# Formation energy, density and volume per atom of crystals that contain lead

Unnamed-code calculations with PBE supplied the formation energy, density and volume per atom of the 11 crystals that contain lead tabulated below. Mean atomic masses in the table come directly from the formulas, not from the calculations.

```
crystal               formation energy (eV/atom)  density (g/cm³)  mean atomic mass (u)  volume per atom (Å³)
Zr2Pb2N3F3 (Pmmm)                        -1.4776            7.492                    70                  15.4
GePb2C (P-4m2)                            0.9858            7.944                   125                  26.1
Sn3PbTe4 (Pm-3m)                         -0.3123            6.642                   134                  33.6
Ni2CuPb (P3m1)                            0.2012           11.223                    97                  14.4
Si3SnPbC3 (Pm)                            0.2942            5.684                    56                  16.3
Zn3Hg2PbSe6 (Cm)                         -0.4558            6.371                   107                  27.8
LiTiPbH6 (P4_2/mmc)                       0.1548            4.286                    30                  11.5
ZnPbSbP (I2_12_12_1)                      0.0450            6.063                   106                  29.1
Hf2PbC (P6_3/mmc)                        -0.6470           13.121                   144                  18.2
CaNbFePbO6 (F-43m)                       -2.0377            6.396                    49                  12.8
ZnGa2PbO6 (P-6m2)                        -1.0268            6.750                    51                  12.5
```

Crystals with a larger volume per atom tend to have a higher mean atomic mass as well. Compared with Hf2PbC, ZnPbSbP has a larger volume per atom, 29.1 Å³ against 18.2 Å³. Even so, its mean atomic mass of 106 u is lower than that of Hf2PbC, 144 u. Also at odds with the tendency is Si3SnPbC3 relative to Ni2CuPb. Its volume per atom (16.3 Å³) is larger than that of Ni2CuPb (14.4 Å³), and still its mean atomic mass (56 u) is lower than the value for Ni2CuPb (97 u). In this set the volume per atom is largest for Sn3PbTe4 (33.6 Å³) and smallest for LiTiPbH6 (11.5 Å³).